**Point defects in crystals that contain germanium: change in volume per atom and distance to the site's neighbours**

The table lists the change in volume per atom and distance to the site's neighbours of 10 point defects in crystals that contain germanium. The values were calculated with SevenNet-0 in SevenNet.

```
crystal   crystal structure                      defect  change in volume (%)  mean distance to neighbours (Å)
Si5Ge2C3                R3m                     16.7% B                 2.701                           2.0199
Si2GeN4              P2_1/m  Ga-doped, cell of 28 atoms                 2.354                           1.8875
KAlGeO4                P31c  Bi-doped, cell of 42 atoms                 2.329                           2.1321
Si13Ge3                  Pm                    3.85% Ga                 0.626                           2.4238
Mn4Si3Ge                 R3                    16.7% As                 1.052                           2.6548
Si3GeO8                  C2   B-doped, cell of 24 atoms                -4.116                           1.4554
SiGe2Sn                P3m1  As-doped, cell of 32 atoms                 0.003                           2.4731
Si3Ge3N8                 Pm                     6.25% O                 0.334                           1.9069
Pd2SiGe              Pmn2_1                      25% Ga                -0.417                           2.6711
Si5Ge7                   Cm                      10% In                 2.556                           2.5952
```

The smallest distance to the site's neighbours is found for B-doped Si3GeO8, with 1.4554 Å. The largest is found for Pd2SiGe with 25% Ga, with 2.6711 Å. In this table, the distance to the site's neighbours and the change in volume per atom show no clear relation.